We calculated the density of states near the Fermi level, basal-plane product of resistivity and mean free path and c-axis Drude plasma energy of 8 crystals that contain lithium with PBEsol, using the unnamed plane-wave code, and the results are collected in the table.

| crystal | structure | DOS within 0.2 eV of the Fermi level (states/eV per atom) | basal-plane product of resistivity and mean free path (×10⁻¹⁶ Ω m²) | c-axis Drude plasma energy (eV) |
|---|---|---|---|---|
| LiO | P4_2/mmc | 0.4 | 43.3 | 10.1 |
| LiAu | NiAs type | 0.2 | 30.0 | 8.4 |
| LiMg2P2 | I4/mmm | 0.4 | 19.7 | 4.0 |
| LiAlGa | P6_3/mmc | 0.3 | 14.6 | 9.7 |
| LiAuGe | P6_3/mmc | 0.3 | 13.8 | 7.9 |
| LiPt5 | P6/mmm | 0.7 | 11.2 | 5.1 |
| LiTiO2 | P-3m1 | 0.3 | 7.7 | 1.2 |
| LiPd | WC type | 0.3 | 7.6 | 3.5 |

Of all the crystals listed, LiO has the largest basal-plane product of resistivity and mean free path (43.3 ×10⁻¹⁶ Ω m²) and LiPd the smallest (7.6 ×10⁻¹⁶ Ω m²). As a rule, though not a strict one, the crystals with a larger basal-plane product of resistivity and mean free path are also those with a higher c-axis Drude plasma energy. The tendency does not always hold. For LiMg2P2 the basal-plane product of resistivity and mean free path is 19.7 ×10⁻¹⁶ Ω m², for LiAuGe it is 13.8 ×10⁻¹⁶ Ω m². The c-axis Drude plasma energy of LiMg2P2 is 4.0 eV, which is lower than the 7.9 eV of LiAuGe.